### Crystals of space group R-3m: density and mean nearest-neighbour distance

We calculated the density and mean nearest-neighbour distance of 16 crystals of space group R-3m with PW91. The calculations were run in VASP. The results are in the table. Unlike the other columns, the mean atomic mass is not calculated. It is taken from the formula.

| crystal | density (g/cm³) | mean atomic mass (u) | mean nearest-neighbour distance (Å) |
|---|---|---|---|
| LaPt2Si | 11.2 | 139.29 | 2.690 |
| Bi | 9.4 | 208.98 | 3.116 |
| LiAlO2 | 3.3 | 16.48 | 1.976 |
| MgPbSe2 | 6.4 | 97.36 | 2.874 |
| MgGeN2 | 5.3 | 31.24 | 2.099 |
| LaPd2Si | 7.7 | 94.96 | 2.696 |
| LiGaO2 | 4.9 | 27.17 | 2.060 |
| Sb | 6.3 | 121.76 | 2.956 |
| NiPd | 10.2 | 82.56 | 2.631 |
| Sr2N | 3.5 | 63.08 | 2.613 |
| KYS2 | 3.1 | 48.03 | 2.878 |
| NaCrSe2 | 4.6 | 58.23 | 2.674 |
| FePd | 9.7 | 81.13 | 2.682 |
| CoRh | 10.5 | 80.92 | 2.608 |
| SrCaO2 | 4.2 | 39.92 | 2.486 |
| LaNi2Si | 6.7 | 71.10 | 2.528 |

Of all the crystals, LaPt2Si has the highest density (11.2 g/cm³). KYS2 has the lowest density (3.1 g/cm³). There is a trend in the table. Crystals with a higher density tend to have a higher mean atomic mass. An exception is CoRh. Its density is higher than that of Sb, at 10.5 g/cm³ against 6.3 g/cm³. Its mean atomic mass is lower, though, at 80.92 u against 121.76 u. Sb has heavier atoms than CoRh, but it is less dense. The reason is that its atoms take up more room. The volume per atom is 31.87 Å³ for Sb and 12.80 Å³ for CoRh. MgGeN2 and Sr2N do not follow the trend either. The mean atomic mass of MgGeN2 (31.24 u) is lower than the mean atomic mass of Sr2N (63.08 u). This is even though the density of MgGeN2 (5.3 g/cm³) is higher than that of Sr2N (3.5 g/cm³). Density is mass per volume. Sr2N has heavier atoms, but its volume per atom is 29.86 Å³, while that of MgGeN2 is 9.72 Å³. This is why Sr2N is less dense. In the series LaNi2Si 6.7 g/cm³, LaPd2Si 7.7 g/cm³, LaPt2Si 11.2 g/cm³, one element moves down its group. The density goes up every time.